In the table that follows, 14 point defects in crystals that contain oxygen are listed together with their maximum shift of a host atom, outward shift of the neighbours and defect formation energy. These values were not measured but calculated, with SevenNet-0+D3(BJ) in SevenNet.

```
crystal    crystal structure                                                                 defect  max. shift of a host atom (Å)  mean outward shift of neighbours (Å)  defect formation energy (eV)
TeO2                P4_12_12                                            O vacancy, cell of 23 atoms                          0.461                                 -0.20                           2.9
MgZn5O6                 P3m1                              O vacancy (site 3 of 6), cell of 35 atoms                          0.314                                 -0.11                           6.2
SiGe3N4O2                 P1                      Si-on-Ge antisite (site 1 of 3), cell of 30 atoms                          0.175                                 -0.10                          -2.7
In2CdO4               spinel                                            O vacancy, cell of 27 atoms                          0.127                                 -0.02                           4.0
HfO2                  Pca2_1                              O vacancy (4-fold site), cell of 23 atoms                          0.085                                  0.00                           7.3
Zr3HfO8                I-42m                    O vacancy (next to 1 Hf and 1 Zr), cell of 23 atoms                          0.281                                  0.05                           6.3
Mg4HfTiO8             P222_1                              O vacancy (site 2 of 4), cell of 27 atoms                          0.141                                  0.07                           7.1
Mg4ZnO5                 R-3m                             Mg vacancy (site 1 of 2), cell of 39 atoms                          0.107                                  0.10                           7.8
Mg3Zn2O5                C2/m                                           Zn vacancy, cell of 29 atoms                          0.150                                  0.12                           4.5
K2TaNbO6                Pmm2                              O vacancy (site 4 of 5), cell of 29 atoms                          0.215                                  0.13                           5.0
MgZn4CdO6                 Cm                             Zn vacancy (site 2 of 4), cell of 23 atoms                          0.219                                  0.14                           5.7
SnSiO4                  Cmmm  Si vacancy, +1.5% biaxial strain in the (001) plane, cell of 23 atoms                          0.381                                  0.21                          13.4
YAlO3                    R32                                     Y-on-Al antisite, cell of 40 atoms                          0.331                                  0.21                          -1.5
ZrHf3O8                P-42m                             Hf vacancy (site 2 of 2), cell of 23 atoms                          0.373                                  0.36                          16.2
```

In this table, knowing the outward shift of the neighbours of a crystal said little about its maximum shift of a host atom. Of all the crystals listed, the O vacancy in TeO2 had the largest maximum shift of a host atom and the O vacancy in HfO2 the smallest.

Only neutral defects were considered, with energies defined for exchange of atoms with the pure elements.